# Crystals that contain thallium: density and volume per atom

The density and volume per atom shown below were computed for 8 crystals that contain thallium using PET-MAD-S 1.6 in UPET. Note that the mean atomic mass is determined by the composition, not by the calculations.

```
crystal            density (g/cm³)  volume per atom (Å³)  mean atomic mass (u)
Tl4PbTe3 (I4/mcm)             8.74                 33.42                175.94
In5TlBi6 (P-4m2)              9.14                 30.77                169.36
InTl (Imma)                   9.36                 28.32                159.60
InTl (R-3m)                   9.39                 28.21                159.60
TlAuPd2 (P4/mmm)             14.51                 17.57                153.55
NaTlTe2 (I-4m2)               6.28                 31.90                120.64
VTlO3 (Pbcm)                  6.04                 16.67                 60.66
AlTlF4 (C2/c)                 6.26                 13.58                 51.23
```

Of all entries, Tl4PbTe3 shows the largest volume per atom and AlTlF4 the smallest. Crystals with a larger volume per atom tend to have a higher mean atomic mass as well. An example of an exception is provided by NaTlTe2 and InTl (R-3m). The volume per atom is larger for NaTlTe2 (31.90 Å³) than for InTl (R-3m) (28.21 Å³), but the mean atomic mass is lower for NaTlTe2, at 120.64 u against 159.60 u.